This page gathers density and lattice parameter a for 8 crystals of the Cu3Au type. None of these numbers are measured. They come from PBE calculations run in VASP 6.6.1.

| crystal | density (g/cm³) | a (Å) |
|---|---|---|
| Sr3Cd | 3.64 | 5.55 |
| Y3Nb | 5.47 | 4.78 |
| BaAl3 | 3.54 | 4.68 |
| Cs3Ti | 2.80 | 6.42 |
| BaW3 | 14.05 | 4.33 |
| PtSe3 | 9.39 | 4.24 |
| CsAl3 | 3.19 | 4.81 |
| Ca3Ni | 2.56 | 4.88 |

The lattice parameter a ranges from 4.24 Å for PtSe3 up to 6.42 Å for Cs3Ti. Crystals with a larger lattice parameter a tend to have a lower density, though not in every case. Compare Sr3Cd with CsAl3: Sr3Cd has a larger lattice parameter a (5.55 Å versus 4.81 Å), and still its density of 3.64 g/cm³ is higher than the 3.19 g/cm³ of CsAl3.